The following table summarises calculated density, mean nearest-neighbour distance and formation energy for 18 crystals that contain gallium, obtained with PBEsol in VASP 6.6.1. The mean atomic mass listed in the table is obtained from the formula, not from the calculations.

| crystal | structure | mean atomic mass (u) | density (g/cm³) | mean nearest-neighbour distance (Å) | formation energy (eV/atom) |
|---|---|---|---|---|---|
| Ga2Cd4AgIr | R3m | 111.15 | 9.50 | 2.7095 | 0.0147 |
| GaFeO3 | cubic perovskite | 34.71 | 5.78 | 1.9924 | -0.9398 |
| Ga2In4As5N | C2 | 82.28 | 5.76 | 2.3687 | -0.1290 |
| LuGa2BiO6 | P-3m1 | 61.94 | 8.20 | 1.9956 | -2.2076 |
| Ga2In2Bi3As | Pmm2 | 133.87 | 6.90 | 2.7049 | 0.0221 |
| GaAuO3 | C2/c | 62.94 | 8.74 | 1.9796 | -0.9265 |
| Ga5SbAs4 | I-4m2 | 77.01 | 5.36 | 2.4803 | -0.2574 |
| Sc2Ga2InN5 | Immm | 41.42 | 6.32 | 2.1601 | -0.8104 |
| GaInN2 | Pmmn | 53.14 | 6.84 | 1.9804 | -0.1076 |
| Ga3As2P | Pmm2 | 65.00 | 4.96 | 2.3984 | -0.3359 |
| GaIn2Sb2As | Pmn2_1 | 102.97 | 5.63 | 2.6129 | -0.1173 |
| GaCdCu | Pmmm | 81.89 | 7.66 | 2.5624 | 0.0216 |
| Ga3Sb2P | I-4m2 | 80.61 | 5.24 | 2.5235 | -0.1548 |
| ScGaIn2N4 | R3m | 50.04 | 7.27 | 2.2360 | -0.4604 |
| Al2GaCo2 | P3m1 | 48.31 | 6.06 | 2.3978 | -0.4177 |
| Ga2GeS4 | I-4m2 | 48.62 | 4.42 | 2.4005 | -0.3828 |
| ScTaGa2Ni2 | Pmc2_1 | 80.46 | 9.19 | 2.4906 | -0.5013 |
| La2Ga8Co | P4/mmm | 81.32 | 7.04 | 2.7915 | -0.4684 |

Here the mean atomic mass varies without any evident dependence on the density.